### Longitudinal speed of sound and shear modulus for a set of crystals that contain aluminium

Calculations with SevenNet-l3i5, carried out in SevenNet, yielded the longitudinal speed of sound and shear modulus of the 7 crystals that contain aluminium shown in the table.

```json
[
  {"crystal": "ScAlO3", "structure": "R-3", "longitudinal speed of sound (km/s)": 8.99, "shear modulus (GPa)": 90},
  {"crystal": "Al2Cl5F", "structure": "I4/mmm", "longitudinal speed of sound (km/s)": 6.70, "shear modulus (GPa)": 33},
  {"crystal": "CaScAl4", "structure": "Pmma", "longitudinal speed of sound (km/s)": 6.34, "shear modulus (GPa)": 32},
  {"crystal": "TiNbAl2Ru4", "structure": "R-3m", "longitudinal speed of sound (km/s)": 5.79, "shear modulus (GPa)": 62},
  {"crystal": "Al2InAsP2", "structure": "P3m1", "longitudinal speed of sound (km/s)": 5.40, "shear modulus (GPa)": 33},
  {"crystal": "BaAl4Si3", "structure": "P4/mmm", "longitudinal speed of sound (km/s)": 3.85, "shear modulus (GPa)": 8},
  {"crystal": "AlInTe2", "structure": "R-3m", "longitudinal speed of sound (km/s)": 2.99, "shear modulus (GPa)": 14}
]
```

Among the crystals listed, ScAlO3 has the highest longitudinal speed of sound, at 8.99 km/s, and AlInTe2 the lowest, at 2.99 km/s. A higher shear modulus is in general accompanied by a higher longitudinal speed of sound. An exception is formed by TiNbAl2Ru4 and Al2Cl5F: TiNbAl2Ru4 has the higher shear modulus (62 GPa against 33 GPa), yet its longitudinal speed of sound is lower (5.79 km/s against 6.70 km/s).